This table contains 11 crystals that contain nitrogen with their effective electron mass and minimum direct gap, calculated with LDA in CP2K. Before the property calculations, each structure was relaxed with PBEsol. Unlike the other columns, mean atomic mass does not come from the calculations but from the formula.

| crystal | structure | mean atomic mass (u) | electron mass (mₑ) | minimum direct gap (eV) |
|---|---|---|---|---|
| YSc2In3N6 | P3m1 | 50.6 | 0.5 | 1.6 |
| AlN | wurtzite | 20.5 | 0.3 | 4.3 |
| SiGeN2O | Cc | 28.9 | 0.5 | 4.0 |
| AlIn2N3 | Cm | 49.8 | 0.1 | 0.6 |
| Si5GeN8 | Pm | 23.2 | 0.5 | 4.2 |
| Sc4InN5 | Immm | 36.5 | 0.3 | 0.7 |
| Sc3GaN4 | R-3m | 32.6 | 0.3 | 1.4 |
| Ge2SnN4 | Imma | 45.7 | 0.2 | 0.9 |
| Ge3Sn3N8 | Pm | 49.0 | 0.2 | 0.9 |
| Sc2Al2InN5 | C2/m | 32.9 | 0.6 | 1.9 |
| ScInN2 | C2/m | 46.9 | 0.4 | 1.4 |

The largest minimum direct gap in the table is that of AlN (4.3 eV), the smallest that of AlIn2N3 (0.6 eV). A larger minimum direct gap mostly goes with a larger effective electron mass. One exception: minimum direct gap is 4.3 eV for AlN and 1.6 eV for YSc2In3N6, while effective electron mass is 0.3 mₑ for AlN and 0.5 mₑ for YSc2In3N6, so the effective electron mass of AlN is smaller despite its larger minimum direct gap. Another case: Si5GeN8 has a larger minimum direct gap than Sc2Al2InN5 (4.2 eV vs. 1.9 eV), while the effective electron mass of Si5GeN8 (0.5 mₑ) is smaller than that of Sc2Al2InN5 (0.6 mₑ). The 5 crystals that contain indium have a mean minimum direct gap of 1.2 eV. For the others, the mean is 2.6 eV.